**Maximum atomic spin moment and gap between filled and empty levels across point defects in crystals that contain oxygen**

The maximum atomic spin moment and gap between filled and empty levels shown below for 10 point defects in crystals that contain oxygen were calculated with PBE, with every run done in Quantum ESPRESSO 7.5. The structures were not relaxed with the method used for these calculations. They come from an earlier relaxation with PBEsol.

| crystal | crystal structure | defect | max. spin moment of an atom (μB) | gap between filled and empty levels (eV) |
|---|---|---|---|---|
| MgZn2O3 | P31m | Ag-doped, cell of 36 atoms | 0.3 | 0.00 |
| Al2O3 | R-3c | Zr-doped, cell of 40 atoms | 0.4 | 0.00 |
| LaYNb2O8 | C2 | Mo-doped, cell of 24 atoms | 0.4 | 0.18 |
| ZrO2 | P4_2/nmc | Nb-doped, cell of 24 atoms | 0.4 | 0.00 |
| LiAlO2 | P4_12_12 | Al vacancy, cell of 31 atoms | 0.5 | 0.44 |
| Ta2O5 | C2/c | 5% N | 0.5 | 0.23 |
| MoO3 | – | 25% Ta, sheet | 0.6 | 0.33 |
| Zr2SiGeO8 | I-4 | Zr vacancy (site 2 of 2), cell of 23 atoms | 0.6 | 0.00 |
| Sc2ZnSnO6 | R3 | 16.7% N | 0.6 | 0.50 |
| ZrTiO4 | Cm | 25% V | 0.7 | 0.72 |

In this set, a larger maximum atomic spin moment generally comes with a larger gap between filled and empty levels, although the relation is not strict. Compare the Zr vacancy in Zr2SiGeO8 and Mo-doped LaYNb2O8. The maximum atomic spin moment of the Zr vacancy in Zr2SiGeO8 (0.6 μB) is larger than that of Mo-doped LaYNb2O8 (0.4 μB), but the gap between filled and empty levels of the Zr vacancy in Zr2SiGeO8 (0.00 eV) is smaller than that of Mo-doped LaYNb2O8 (0.18 eV).